# Point defects in crystals that contain zinc, defect formation energy and maximum shift of a host atom

Table of defect formation energy and maximum shift of a host atom, calculated with MACE-MPA-0+D3(BJ) in MACE, covering 7 point defects in crystals that contain zinc.

```
crystal     crystal structure                                      defect  defect formation energy (eV)  max. shift of a host atom (Å)
Mg2ZnCdO4                  Cm   O vacancy (site 8 of 8), cell of 31 atoms                          5.32                           0.43
MgZn4O5                   R3m   O vacancy (site 2 of 5), cell of 29 atoms                          4.93                           0.23
CaZn5O6                  P3m1   O vacancy (site 2 of 6), cell of 35 atoms                          4.46                           0.40
MgZnCd4Se6                 Pm  Se vacancy (site 2 of 6), cell of 23 atoms                          2.57                           0.74
ZnCdTe2                   R3m           Te interstitial, cell of 29 atoms                          1.68                           1.40
ZnN6                       C2           Cl interstitial, cell of 29 atoms                         −0.60                           1.54
ZnSe              zinc blende           Li interstitial, cell of 33 atoms                         −0.64                           0.07
```

No clear trend links the maximum shift of a host atom to the defect formation energy here.

All defects here are neutral, and their energies are for exchange of atoms with the pure elements.